**Band gaps across crystals of space group P-3m1 that contain phosphorus**

The table lists the band gaps of 8 crystals of space group P-3m1 that contain phosphorus, calculated with HSEsol in VASP. All crystal structures had been relaxed with another method, PBEsol, before these runs. The mean atomic mass column is derived from the formula, not computed.

```
crystal  mean atomic mass (u)  band gap (eV)
BaPb2P2                122.74          0.470
SrZn2P2                 56.07          1.372
Mg3P2                   26.97          1.776
BaCd2P2                 84.82          1.532
BaMg2P2                 49.58          1.754
BaZn2P2                 66.01          1.114
BaHg2P2                120.09          0.000
SrCd2P2                 74.88          1.544
```

Crystals with a higher mean atomic mass mostly have a smaller band gap. BaCd2P2 goes against this: its mean atomic mass is higher than that of BaZn2P2 (84.82 u against 66.01 u), yet its band gap is larger (1.532 eV against 1.114 eV). SrCd2P2 and SrZn2P2 are another exception: SrCd2P2 has the higher mean atomic mass (74.88 u against 56.07 u), but its band gap is larger (1.544 eV against 1.372 eV).